Using the unnamed code with PBEsol, I calculated the density of states near the Fermi level, defect formation energy and maximum shift of a host atom of 14 point defects in crystals that contain silicon, and these are the values.

```
crystal     crystal structure                                                                               defect  DOS within 0.4 eV of the Fermi level (states/eV per atom)  defect formation energy (eV)  max. shift of a host atom (Å)
BaSi2               CdI2 type                                                    Au interstitial, cell of 28 atoms                                                       0.34                           1.1                          0.558
PdPtSi2                P2_1/m             Pd interstitial, −3% biaxial strain in the (010) plane, cell of 33 atoms                                                       0.22                           1.9                          0.448
Si4GeC2                   R3m                                           Si vacancy (site 1 of 8), cell of 41 atoms                                                       0.19                          -0.9                          0.429
NbSi2                  P6_422                                                     N interstitial, cell of 28 atoms                                                       0.30                           1.5                          0.325
ZrTiCoSi2               I-4m2                                                  Co-on-Si antisite, cell of 25 atoms                                                       0.75                          -0.3                          0.309
W3Si5Ge                  Fmm2                                                     O interstitial, cell of 28 atoms                                                       0.20                           1.6                          0.261
Ni2PtIrSi4                 Pm                                                  Ni-on-Pt antisite, cell of 32 atoms                                                       0.27                           0.4                          0.152
CoNiSi2                Pmn2_1  Si vacancy (site 2 of 2), −1.5% biaxial strain in the (100) plane, cell of 31 atoms                                                       0.45                           3.6                          0.106
ThRhSi3                  I4mm                                                  Si-on-Rh antisite, cell of 25 atoms                                                       0.48                           3.7                          0.101
ZrTiSi2                Pmc2_1                                                  Ti-on-Zr antisite, cell of 32 atoms                                                       0.38                           0.3                          0.075
CoNi3Si8                 Cmmm                           Si vacancy (next to 2 Co, 2 Ni and 6 Si), cell of 23 atoms                                                       0.27                           1.9                          0.063
Ni4SiGe                Pmn2_1                                                  Ge-on-Si antisite, cell of 24 atoms                                                       0.44                           0.8                          0.062
Si2Ge3Sn                 P3m1                                    Ge-on-Si antisite (site 1 of 2), cell of 24 atoms                                                       0.09                          -0.1                          0.048
SiGeSn2                  P3m1                          Ge-on-Si antisite (next to 1 Ge and 3 Sn), cell of 32 atoms                                                       0.15                          -0.2                          0.045
```

Of all entries, the Au interstitial in BaSi2 shows the largest maximum shift of a host atom, at 0.558 Å, while the smallest maximum shift of a host atom belongs to the Ge-on-Si antisite in SiGeSn2, at 0.045 Å. I find no clear link between the maximum shift of a host atom and the density of states near the Fermi level in this set. Split by whether they contain nickel, the crystals give mean maximum shifts of a host atom of 0.096 Å (the 4 that do) and 0.260 Å (the rest).

Defect energies here are for neutral defects, with atoms exchanged with the pure elements.